# Values of volume per atom, density, formation energy and minimum direct gap in crystals of space group Pm

For 13 crystals of space group Pm, the table reports the volume per atom, density, formation energy and minimum direct gap as calculated with r2SCAN in VASP.

| crystal | volume per atom (Å³) | density (g/cm³) | formation energy (eV/atom) | minimum direct gap (eV) |
|---|---|---|---|---|
| In2AsP | 27.06 | 5.147 | −0.376 | 0.5 |
| Cd2Ag4GeSnS8 | 23.76 | 4.822 | −0.452 | 0.9 |
| ZnCd4HgTe6 | 34.11 | 6.010 | −0.493 | 0.8 |
| Pb4Te2SeS | 33.55 | 7.394 | −0.519 | 0.4 |
| Zn3Cd3Te4S2 | 28.43 | 5.393 | −0.604 | 0.6 |
| HfZnAl2N4 | 11.88 | 6.185 | −1.350 | 3.0 |
| MgZnGa2In2O8 | 11.69 | 5.953 | −2.098 | 2.2 |
| Mg3Zn5O8 | 11.84 | 4.628 | −2.139 | 2.1 |
| MgZnO2 | 11.82 | 4.274 | −2.280 | 2.5 |
| Nb2VPO10 | 13.65 | 3.718 | −2.448 | 1.3 |
| Zr3TiSe2O6 | 15.18 | 5.247 | −2.982 | 1.4 |
| TaNbO5 | 13.84 | 6.066 | −3.012 | 2.8 |
| LaLuAl2O6 | 12.09 | 6.369 | −3.371 | 2.8 |

A larger volume per atom generally goes along with a smaller minimum direct gap in this table, although the trend is not strict. Against the trend, the minimum direct gap of TaNbO5 is larger than that of Mg3Zn5O8, 2.8 eV against 2.1 eV, although its volume per atom is larger, 13.84 Å³ against 11.84 Å³. The 3 crystals that contain tellurium have a mean volume per atom of 32.03 Å³, the others a mean of 15.28 Å³.